**Crystals of space group Immm that contain selenium: lattice parameter a and minimum direct gap**

We consider 10 crystals of space group Immm that contain selenium. Their lattice parameter a and minimum direct gap, given in the table, are results of r2SCAN calculations carried out in VASP 6.6.1. It should be kept in mind that the mean atomic mass follows from the formula alone and is not a computed result.

<table>
<tr><th>crystal</th><th>a (Å)</th><th>mean atomic mass (u)</th><th>minimum direct gap (eV)</th></tr>
<tr><td>Mg5Se4S</td><td>3.8236</td><td>46.9</td><td>2.47</td></tr>
<tr><td>Ca5Se4S</td><td>4.1666</td><td>54.8</td><td>2.80</td></tr>
<tr><td>Ca2MgSe3</td><td>4.0760</td><td>56.9</td><td>3.18</td></tr>
<tr><td>Mg5Zn2Se7</td><td>3.8363</td><td>57.5</td><td>1.04</td></tr>
<tr><td>Sc2Se3</td><td>3.8295</td><td>65.4</td><td>1.59</td></tr>
<tr><td>Y2Se3</td><td>4.0817</td><td>82.9</td><td>2.24</td></tr>
<tr><td>Hf2SeN2</td><td>3.5644</td><td>92.8</td><td>2.40</td></tr>
<tr><td>Ba5Se4S</td><td>4.6646</td><td>103.5</td><td>2.47</td></tr>
<tr><td>Pb5Se4S</td><td>4.3384</td><td>138.4</td><td>0.67</td></tr>
<tr><td>Pb3TeSe2</td><td>4.4476</td><td>151.2</td><td>0.68</td></tr>
</table>

The mean atomic mass and the minimum direct gap tend to move in opposite directions: where the mean atomic mass is higher, the minimum direct gap is mostly smaller. One exception is Ba5Se4S. Its mean atomic mass of 103.5 u exceeds the 57.5 u of Mg5Zn2Se7, while its minimum direct gap, at 2.47 eV, is larger than that of Mg5Zn2Se7, at 1.04 eV. Of the crystals in the table, Ca2MgSe3 has the largest minimum direct gap, at 3.18 eV, and Pb5Se4S the smallest, at 0.67 eV. The crystals Ca2MgSe3 and Mg5Zn2Se7 have nearly the same mean atomic mass (56.9 u and 57.5 u) but clearly different minimum direct gaps (3.18 eV and 1.04 eV).